### Formation energy and net spin moment per atom across crystals that contain manganese

For 9 crystals that contain manganese, the table gives the formation energy and net spin moment per atom as PBE calculations in VASP yield them. We derive the mean atomic mass from the formula rather than from the calculations.

\begin{tabular}{lrrr}
\hline
crystal & formation energy (eV/atom) & mean atomic mass (u) & net moment per atom (μB) \\
\hline
Ti2MnB6 (R-3m) & -0.74 & 23.9 & 0.269 \\
Mg2Mn2AsP (Pnma) & -0.41 & 44.1 & 0.000 \\
Ti2Mn3Si (P6\_3/mmc) & -0.48 & 48.1 & 0.002 \\
Mn6GaPbC2 (P4/mmm) & 0.01 & 63.1 & 0.886 \\
MnInFe2Cu2 (Cmc2\_1) & 0.23 & 68.1 & 1.382 \\
Ti8Mn4BeOs3 (Pm-3m) & -0.42 & 73.9 & 0.072 \\
MnFeNi5Pt (Immm) & -0.15 & 74.9 & 1.244 \\
MnRu3 (Pmmm) & 0.09 & 89.5 & 0.419 \\
MnHgPI (P3m1) & -0.06 & 103.4 & 0.750 \\
\hline
\end{tabular}

- Mg2Mn2AsP has the smallest net spin moment per atom of the set and MnInFe2Cu2 the largest, with 0.000 μB and 1.382 μB.
- The net spin moment per atom and the formation energy mostly rise together in this table.
- Ti2MnB6 and Mg2Mn2AsP run against this trend: Ti2MnB6 has the larger net spin moment per atom (0.269 μB against 0.000 μB), yet its formation energy is lower, −0.74 eV/atom against −0.41 eV/atom.
- Averaged over the 3 crystals that contain titanium, the net spin moment per atom comes to 0.114 μB, compared with 0.780 μB for the rest.